# Young's modulus, Poisson's ratio, effective electron mass and density of crystals that contain nitrogen, computed values

The table below lists the Young's modulus, Poisson's ratio, effective electron mass and density of 7 crystals that contain nitrogen, all calculated with r2SCAN in the unnamed code.

```
crystal          Young's modulus (GPa)  Poisson's ratio  electron mass (mₑ)  density (g/cm³)
B6AsN5 (Cm)                     613.55            0.151               0.443              4.1
YAlN2 (P4/mmm)                  342.93            0.197               0.131              4.9
AlGa2N3 (I-4m2)                 296.81            0.254               0.224              5.2
GaN (wurtzite)                  287.39            0.257               0.184              6.1
MgSiN2 (I-42d)                  269.65            0.261               0.421              3.2
TiSnP2N6 (Imm2)                 124.01            0.384               0.831              3.9
Zr2HfN4 (I-42d)                  71.51            0.406               0.592              6.3
```

The Young's modulus is highest for B6AsN5, at 613.55 GPa, and lowest for Zr2HfN4, at 71.51 GPa. The crystal ranked first by Poisson's ratio is ranked last by Young's modulus, and the same reversal holds all the way through the table.